# Fermi velocity, density of states near the Fermi level and mean nearest-neighbour distance of crystals of two elements

Here we compare Fermi velocity, density of states near the Fermi level and mean nearest-neighbour distance for 11 crystals of two elements. The values come from calculations with r2SCAN+rVV10, run in VASP 6.6.1.

```
crystal           mean Fermi velocity (×10⁵ m/s)  DOS within 0.2 eV of the Fermi level (states/eV per atom)  mean nearest-neighbour distance (Å)
LaCd (CsCl type)                             3.0                                                      1.305                                3.388
Ag3Sb (Pmm2)                                 9.7                                                      0.268                                2.909
AgPt2 (I4/mmm)                               3.5                                                      1.113                                2.756
Pt2Rh (I4/mmm)                               3.7                                                      1.836                                2.725
AgRe (CsCl type)                             5.2                                                      0.900                                2.715
PtSb2 (P-3m1)                                9.7                                                      0.528                                2.686
NiBi (NiAs type)                             6.3                                                      0.595                                2.659
NiTe (NiAs type)                             5.0                                                      0.589                                2.642
AcH2 (fluorite)                              6.0                                                      0.285                                2.553
WAs (I4_1md)                                 4.3                                                      0.580                                2.546
AlNi (P-3m1)                                 3.9                                                      0.667                                2.399
```

Compare the two ends. Pt2Rh shows the highest density of states near the Fermi level, 1.836 states/eV per atom. Ag3Sb shows the lowest density of states near the Fermi level, 0.268 states/eV per atom. As a rule, a higher Fermi velocity goes with a lower density of states near the Fermi level. Some crystals may not follow it. Take AgRe and WAs. AgRe has the higher Fermi velocity, 5.2 ×10⁵ m/s against 4.3 ×10⁵ m/s. But its density of states near the Fermi level is higher, 0.900 states/eV per atom against 0.580 states/eV per atom.